The table below lists the change in volume per atom and density of states near the Fermi level of 14 point defects in crystals that contain nickel, all calculated with LDA in VASP.

\begin{tabular}{lrrrr}
\hline
crystal & crystal structure & defect & change in volume (\%) & DOS within 0.4 eV of the Fermi level (states/eV per atom) \\
\hline
NiPt3 & Cu3Au type & 16.7\% Zn & -2.064 & 1.101 \\
NiSnSb2 & R3m & Fe-doped, cell of 28 atoms & -1.797 & 0.573 \\
Zr6NiTe2 & P-62m & 16.7\% Hf & -0.646 & 0.694 \\
NbNiSi & half-Heusler & 25\% Co & -0.513 & 0.668 \\
NiPt & R-3m & Ir-doped, cell of 32 atoms & -0.247 & 1.462 \\
HfMnCoNi & F-43m & 12.5\% Fe & -0.077 & 0.926 \\
Zr2Ni & I4/mcm & 25\% Cu, +1.2\% biaxial strain in the (001) plane & 0.059 & 1.069 \\
Ni3PtSi4 & R3 & 6.25\% Ge & 0.814 & 0.377 \\
Co2NiSi6 & P-3m1 & Zn-doped, cell of 36 atoms & 1.781 & 0.186 \\
Co3NiSi8 & Pmmm & Pt-doped, cell of 24 atoms & 3.140 & 0.226 \\
NiRu & R-3m & 25\% Pt, −0.8\% biaxial strain in the (0001) plane & 3.788 & 1.325 \\
In2CoNi & P4/mmm & 25\% Al & 4.211 & 0.645 \\
VNi2 & Immm & 25\% Pt & 8.482 & 0.804 \\
Ni & fcc & 12.5\% In & 10.242 & 1.344 \\
\hline
\end{tabular}

The largest change in volume per atom in the table belongs to Ni with 12.5% In, at 10.242 %, and the smallest to NiPt3 with 16.7% Zn, at -2.064 %. In this table there is no clear relation between the change in volume per atom and the density of states near the Fermi level.